## Table of density, lattice parameter a and formation energy for crystals of the WC type

The table lists 9 crystals of the WC type together with their density, lattice parameter a and formation energy, calculated with PBE in VASP 6.6.1.

```
crystal  density (g/cm³)  a (Å)  formation energy (eV/atom)
CuPt               15.29   2.73                      -0.149
PdIr               16.69   2.74                       0.174
AgIr               15.64   2.75                       0.371
TiCo                6.54   2.88                      -0.031
TiTa               10.55   2.93                       0.150
ScNb                5.56   3.07                       0.201
ZrAl                4.88   3.07                      -0.238
TiS                 4.46   3.27                      -1.477
ZrTe                7.49   3.79                      -0.908
```

A larger lattice parameter a goes, as a rule, with a lower density. Of ZrTe and ZrAl, it is ZrTe that has the larger lattice parameter a (3.79 Å, against 3.07 Å for ZrAl). Its density, however, is higher: 7.49 g/cm³ against 4.88 g/cm³. The largest lattice parameter a in the table belongs to ZrTe, with 3.79 Å, and the smallest to CuPt, with 2.73 Å.